Computed lattice parameter b, isotopically pure lattice thermal conductivity at 300 K and lattice parameter a of crystals of space group Amm2

Each row holds one of 8 crystals of space group Amm2. The columns give the lattice parameter b, isotopically pure lattice thermal conductivity at 300 K and lattice parameter a, calculated with PET-OMat-S in UPET.

```
crystal      b (Å)  lattice thermal conductivity at 300 K, single isotopes (W/(m K))  a (Å)
MgZnCd2Te4  9.1873                                                               4.6   4.58
Al3InSb4    8.9553                                                              15.2   4.48
AlGa2InSb4  8.9515                                                              11.6   4.48
MgZnCd2Se4  8.5403                                                               5.6   4.26
AlGa2InAs4  8.2868                                                              16.6   4.14
Al3InAs4    8.2673                                                              22.6   4.13
Al2In2SbP3  8.3920                                                              15.7   4.13
Al3InP4     7.9452                                                              31.1   3.97
```

The largest value of the isotopically pure lattice thermal conductivity at 300 K is 31.1 W/(m K), for Al3InP4. The smallest is 4.6 W/(m K), for MgZnCd2Te4. The lattice parameter b and the isotopically pure lattice thermal conductivity at 300 K tend to move in opposite directions. Where the lattice parameter b is larger, the isotopically pure lattice thermal conductivity at 300 K is mostly lower.

Al3InSb4 and MgZnCd2Se4 form an exception. The lattice parameter b of Al3InSb4 is 8.9553 Å, against 8.5403 Å for MgZnCd2Se4. The isotopically pure lattice thermal conductivity at 300 K of Al3InSb4 is 15.2 W/(m K), which is higher than the 5.6 W/(m K) of MgZnCd2Se4. Consider the series Al3InP4 31.1 W/(m K), Al3InAs4 22.6 W/(m K), Al3InSb4 15.2 W/(m K). One element moves down its group, and the isotopically pure lattice thermal conductivity at 300 K falls at every step.